## Point defects in crystals that contain selenium and their computed maximum gap near the Fermi level and maximum atomic spin moment

The table below lists maximum gap near the Fermi level and maximum atomic spin moment for 11 point defects in crystals that contain selenium, all calculated with rVV10 in the unnamed code.

| crystal | crystal structure | defect | max. gap near the Fermi level (eV) | max. spin moment of an atom (μB) |
|---|---|---|---|---|
| Ge2SeS | P2_1/m | Al-doped, cell of 32 atoms | 0.289 | 0.135 |
| W2Mo2TeSe7 | Cm | Bi-doped, cell of 48 atoms | 0.624 | 0.137 |
| Al3Ga5Se4S4 | P3m1 | Ga-on-S antisite (site 2 of 4), cell of 48 atoms | 0.236 | 0.143 |
| SiSe2 | Ibam | Cu-doped, cell of 36 atoms | 0.949 | 0.168 |
| WMo2Te4Se2 | P3m1 | P-doped, cell of 63 atoms | 0.324 | 0.199 |
| GeSe | Pnma | Rh-doped, cell of 32 atoms | 0.262 | 0.427 |
| PbSeO3 | P2_1/m | Au-doped, cell of 30 atoms | 1.717 | 0.436 |
| Bi2SeO5 | Aem2 | Bi vacancy (site 2 of 3), cell of 31 atoms | 1.862 | 0.527 |
| WMo3Te7Se | P3m1 | Te vacancy (site 1 of 7), cell of 35 atoms | 0.232 | 0.536 |
| InSe | P-6m2 | 6.25% Fe | 0.334 | 2.553 |
| HfSe2 | CdI2 type | Mn-doped, cell of 27 atoms | 0.211 | 3.030 |

Looking at the maximum atomic spin moment, Mn-doped HfSe2 sits at the top with 3.030 μB, while Al-doped Ge2SeS is at the bottom with 0.135 μB. In this table, the maximum gap near the Fermi level and the maximum atomic spin moment show no clear relation to each other.